## Films that contain indium: mean nearest-neighbour distance and electron affinity

These are calculated values, not measured ones: mean nearest-neighbour distance and electron affinity for 13 films that contain indium, computed with PBE using VASP.

| crystal | crystal structure | film | mean nearest-neighbour distance (Å) | electron affinity (eV) |
|---|---|---|---|---|
| InAs(110) | zinc blende | 17.5 Å | 2.67 | 4.51 |
| GaInSbAs(010) | Pmm2 | 11.0 Å | 2.64 | 4.20 |
| AlIn2As3(100) | I-4m2 | 8.5 Å | 2.57 | 3.99 |
| GaIn2As2P(100) | I-4m2 | 6.3 Å | 2.55 | 4.49 |
| GaIn2As3(100) | Imm2 | 8.5 Å | 2.54 | 4.05 |
| AlGa2InAs4(11-20) | R3m | 6.2 Å | 2.50 | 4.67 |
| Al2In3As4P(11-20) | R3m | 4.2 Å | 2.49 | 3.59 |
| ScInN2(010) | Pmmn | 4.6 Å | 2.22 | 2.97 |
| Y2ScInN4(010) | Cm | 8.4 Å | 2.20 | 2.64 |
| ScAlInN3(001) | – | 13 Å, In at the surface | 2.12 | 2.93 |
| InBP2(11-20) | R3m | 7.4 Å | 2.09 | 4.38 |
| GaInN2(010) | Cm | 5.1 Å | 1.97 | 4.75 |
| Al3GaIn2N6(10-10) | P31m | 9.9 Å | 1.92 | 3.97 |

The electron affinity does not follow the mean nearest-neighbour distance in any clear way across these crystals. The extremes of the electron affinity are GaInN2(010) at 4.75 eV and Y2ScInN4(010) at 2.64 eV. AlGa2InAs4(11-20) and Al2In3As4P(11-20) have nearly the same mean nearest-neighbour distance (2.50 Å and 2.49 Å), but clearly different electron affinities: 4.67 eV and 3.59 eV. The 3 crystals that contain scandium have a mean electron affinity of 2.85 eV, against 4.26 eV for the rest.